Minimum optical phonon frequency and Debye temperature computed for crystals that contain silicon

Calculations with SevenNet-l3i5 in SevenNet yielded the minimum optical phonon frequency and Debye temperature of 14 crystals that contain silicon, which are listed below.

| crystal | structure | min. optical phonon at Γ (cm⁻¹) | elastic Debye temperature (K) |
|---|---|---|---|
| Co2Ni2RuSi10 | R3m | 50.61 | 334 |
| Si2GeSn3 | P3m1 | 44.47 | 234 |
| TiNbW2Si4 | Pmm2 | 69.93 | 344 |
| Si3Pb4C | P3m1 | 21.05 | 146 |
| Pd4SiGe | Pmc2_1 | 45.94 | 217 |
| Mg3ZnSi2O8 | Pmc2_1 | 55.98 | 596 |
| LaFe3Si2 | P6/mmm | 61.03 | 351 |
| SiGeSn2O8 | Pmmm | 107.36 | 646 |
| CoW3Si6Ge2 | C2/m | 70.74 | 415 |
| Ni2SiGe | Pmc2_1 | 114.88 | 379 |
| Pd2PtIrSi4 | Pm | 32.46 | 267 |
| Ca6SiSnO2 | P4/mmm | 54.42 | 391 |
| SiGeP2O | P2_1 | 80.13 | 317 |
| Ni6Ru2Si3Ge | Pm | 86.97 | 350 |

There is a tendency for the minimum optical phonon frequency to increase along with the Debye temperature: crystals with a higher Debye temperature mostly have a higher minimum optical phonon frequency. An exception is Mg3ZnSi2O8: its Debye temperature (596 K) is higher than that of Ni6Ru2Si3Ge (350 K), yet its minimum optical phonon frequency (55.98 cm⁻¹) is lower than that of Ni6Ru2Si3Ge (86.97 cm⁻¹). Ca6SiSnO2 and SiGeP2O likewise do not follow the tendency. With 391 K, the Debye temperature of Ca6SiSnO2 is higher than the 317 K of SiGeP2O, but its minimum optical phonon frequency (54.42 cm⁻¹) is lower than that of SiGeP2O (80.13 cm⁻¹). The minimum optical phonon frequency ranges from 21.05 cm⁻¹ for Si3Pb4C to 114.88 cm⁻¹ for Ni2SiGe. The 7 crystals that contain germanium have a mean minimum optical phonon frequency of 78.64 cm⁻¹, compared with 49.35 cm⁻¹ for the remainder.